For 8 crystals that contain germanium, the minimum direct gap and mean nearest-neighbour distance were calculated with WC using SIESTA. The results are collected in the following table.

<table>
<tr><th>crystal</th><th>structure</th><th>minimum direct gap (eV)</th><th>mean nearest-neighbour distance (Å)</th></tr>
<tr><td>ZrTiGe2O6</td><td>I4mm</td><td>2.5</td><td>1.9602</td></tr>
<tr><td>Si9Ge</td><td>R3m</td><td>1.3</td><td>2.3657</td></tr>
<tr><td>GeS2</td><td>P3_121</td><td>1.6</td><td>2.2692</td></tr>
<tr><td>SiGe</td><td>wurtzite</td><td>0.4</td><td>2.4087</td></tr>
<tr><td>Zr2HfGeS8</td><td>C222</td><td>0.3</td><td>2.4568</td></tr>
<tr><td>Zr2TiGeO8</td><td>I-4</td><td>3.4</td><td>1.8806</td></tr>
<tr><td>SiGeO4</td><td>I-4</td><td>4.8</td><td>1.6655</td></tr>
<tr><td>LiAlGeO4</td><td>I-4</td><td>4.1</td><td>1.8164</td></tr>
</table>

The minimum direct gap ranges from 0.3 eV for Zr2HfGeS8 to 4.8 eV for SiGeO4. Sorting the table by the minimum direct gap gives precisely the reverse of the order by the mean nearest-neighbour distance. Taking the 4 crystals that contain oxygen as a group gives a mean minimum direct gap of 3.7 eV, compared with 0.9 eV for the rest of the table.